**Data on distance to the site's neighbours and gap between filled and empty levels for cadmium-doped crystals that contain tellurium**

For each of 19 cadmium-doped crystals that contain tellurium, the table gives distance to the site's neighbours and gap between filled and empty levels. The values come from calculations with r2SCAN, carried out in the unnamed code.

| crystal | crystal structure | defect | mean distance to neighbours (Å) | gap between filled and empty levels (eV) |
|---|---|---|---|---|
| Cu2HgSiTe4 | I-42m | Cd-doped, cell of 40 atoms | 2.8414 | 0.387 |
| Al2TeC | R3m | Cd-doped, cell of 64 atoms | 2.1709 | 0.000 |
| ZnCu2GeTe4 | I-4 | Cd-doped, cell of 32 atoms | 2.7871 | 0.038 |
| GaInHgTe4 | I-4 | Cd-doped, cell of 35 atoms | 2.8269 | 0.000 |
| GaCuTe2 | I-42d | Cd-doped, cell of 40 atoms | 2.7902 | 0.000 |
| CuAgHgGeTe4 | I-4 | Cd-doped, cell of 40 atoms | 2.8596 | 0.000 |
| Mg2InAgTe4 | I-42m | Cd-doped, cell of 40 atoms | 2.8268 | 0.000 |
| ZnHg2Te3 | C2 | Cd-doped, cell of 24 atoms | 2.7834 | 0.765 |
| In4CuAg3Te8 | P-4 | Cd-doped, cell of 32 atoms | 2.8303 | 0.000 |
| MgHg3Te4 | I-42m | Cd-doped, cell of 32 atoms | 2.8376 | 0.454 |
| InCuTe2 | I-42d | Cd-doped, cell of 32 atoms | 2.8214 | 0.000 |
| VAg3Te4 | P-43m | Cd-doped, cell of 32 atoms | 2.7877 | 0.120 |
| Al3Ga2InTe6 | – | Cd-doped, sheet, cell of 36 atoms | 2.7705 | 0.303 |
| AgInTe2 | I-42d | Cd-doped, cell of 32 atoms | 2.8252 | 0.000 |
| ZnTe | zinc blende | Cd-doped, cell of 32 atoms | 2.8010 | 1.728 |
| PbTe | rock salt | Cd-doped, cell of 32 atoms | 3.1431 | 0.715 |
| Mg2AlAgTe4 | I-42m | Cd-doped, cell of 40 atoms | 2.8150 | 0.000 |
| MgCu2GeTe4 | I-42m | Cd-doped, cell of 32 atoms | 2.8098 | 0.000 |
| Ag2SnTe2Se | Cm | Cd-doped, cell of 36 atoms | 2.8127 | 0.000 |

Across the table, the distance to the site's neighbours ranges from 2.1709 Å for Cd-doped Al2TeC to 3.1431 Å for Cd-doped PbTe. Between distance to the site's neighbours and gap between filled and empty levels there is no evident correlation here. Cd-doped AgInTe2 and Cd-doped ZnTe have nearly the same distance to the site's neighbours (2.8252 Å and 2.8010 Å), but their gap between filled and empty levels differs clearly: 0.000 eV and 1.728 eV.